# Computed band gaps of crystals that contain boron

We calculated band gaps for 9 crystals that contain boron with PBE in PySCF, and the results are collected in the table below. The geometries were taken as relaxed with rev-vdW-DF2, a different method from the one used for these results. Keep in mind that the mean atomic mass is taken from the formula rather than calculated.

```
crystal,mean atomic mass (u),band gap (eV)
GaB3PN3 (P-6m2),22,0.000
BSb (P6_3/mmc),66,0.000
BAs (P6_3/mmc),43,0.000
BP (P6_3/mmc),21,0.000
AlB3PN3 (P-6m2),17,0.553
BN (NiAs type),12,1.538
BN (Fmm2),12,3.431
BN (P6_3/mmc),12,3.498
BN (wurtzite),12,5.235
```

In most cases a higher mean atomic mass goes along with a smaller band gap. Taking the 6 crystals that contain nitrogen as one group, their mean band gap is 2.376 eV, while the rest of the table averages 0.000 eV.